For this exercise I calculated the shear modulus, longitudinal speed of sound and bulk modulus of 10 crystals of space group Cmcm with PET-OMat-S, running UPET, and collected the results in the table below.

```
crystal,shear modulus (GPa),longitudinal speed of sound (km/s),bulk modulus (GPa)
CoHSe2,23.0,4.46,76.7
ZrTi2N3,134.7,8.47,250.0
ScHf3N,65.0,4.30,110.5
NiAgAu2Sn2,16.0,2.84,68.2
ScZnNi,45.9,5.24,103.7
Na2NiAs2,16.0,3.63,31.1
Li2NiAs2,27.0,4.38,49.1
NaPdSi2,16.8,4.55,64.0
K2NiAs2,12.1,3.20,19.8
Ti3CN2,180.6,9.75,251.8
```

The longitudinal speed of sound ranges from 2.84 km/s for NiAgAu2Sn2 up to 9.75 km/s for Ti3CN2. I see a tendency for longitudinal speed of sound and shear modulus to go up together, with some exceptions. Not every pair fits. The shear modulus of NaPdSi2 is lower than that of ScHf3N (16.8 GPa against 65.0 GPa), although the longitudinal speed of sound of NaPdSi2 is higher (4.55 km/s against 4.30 km/s). If I take only the 3 crystals that contain nitrogen, the mean longitudinal speed of sound is 7.51 km/s. Without them it is 4.04 km/s.